Calculations with PBE, carried out in CP2K 2026.2, yielded the density of states near the Fermi level and net spin moment per atom of the 12 films with (100) faces shown in the table. The geometries were taken from an earlier relaxation with PBEsol.

```
crystal            crystal structure                    film  DOS within 0.2 eV of the Fermi level (states/eV per atom)  net moment per atom (μB)
TiRuO4(100)                     Cmmm                   9.7 Å                                                      0.864                       0.0
MnFeNi3(100)                       –  7 Å, Mn at the surface                                                      0.859                       1.7
CdCoAs(100)                   P4/nmm                  10.0 Å                                                      0.779                       0.1
LaMnAs(100)                        –  8 Å, La at the surface                                                      0.848                       0.6
CaMnSi(100)                   P4/nmm                   3.9 Å                                                      0.865                       1.1
CoRuSi2(100)                    P2_1                  13.7 Å                                                      0.466                       0.1
AlCo2Ni(100)                  I4/mmm                   3.5 Å                                                      0.847                       0.9
Fe2Ni(100)                      C2/m                   6.1 Å                                                      0.829                       2.0
Mn5Fe3Os2B10(100)                  –  7 Å, Os at the surface                                                      0.427                       0.8
MnGa2Ni4Re(100)                    –  8 Å, Re at the surface                                                      0.959                       0.6
MnP(100)                        Pnma                   5.1 Å                                                      0.702                       1.2
VO2(100)                           –   9 Å, O at the surface                                                      0.372                       0.3
```

The net spin moment per atom shows no clear dependence on the density of states near the Fermi level among these crystals. A mean net spin moment per atom of 1.5 μB is found for the 3 crystals that contain iron. The others average 0.5 μB.